**Crystals of space group Cm that contain oxygen: electronic permittivities**

The table holds calculated electronic permittivities of 12 crystals of space group Cm that contain oxygen. Method: PBEsol. Program: VASP. The mean atomic mass follows directly from the formula. It was not calculated.

```
crystal	mean atomic mass (u)	electronic relative permittivity
ScIn3O6	49	4.810
Al2GaInO6	33	3.734
Al3GaO6	25	3.393
Sc2GeSnO7	36	3.954
Sc2SiGeO7	28	3.725
Y2SiGeO7	36	3.389
ScAl3O6	22	3.551
In2SiGeO7	40	3.689
HfCd2SiO6	53	4.979
La2SiGeO7	45	3.446
Mg2SiGeO6	25	3.176
La2ScAlO6	45	3.955
```

HfCd2SiO6 has the highest electronic permittivity in the table, 4.979. The lowest electronic permittivity belongs to Mg2SiGeO6, with 3.176. Where the electronic permittivity is higher, the mean atomic mass is mostly higher too. Al2GaInO6 does not follow this. Its electronic permittivity is higher than that of La2SiGeO7, 3.734 against 3.446. Yet its mean atomic mass is lower: 33 u against 45 u. Going down the group, the electronic permittivity changes direction: Sc2SiGeO7 3.725, Y2SiGeO7 3.389, La2SiGeO7 3.446. Some of these crystals exist only on paper. Calculations of this kind cannot tell which ones can be made.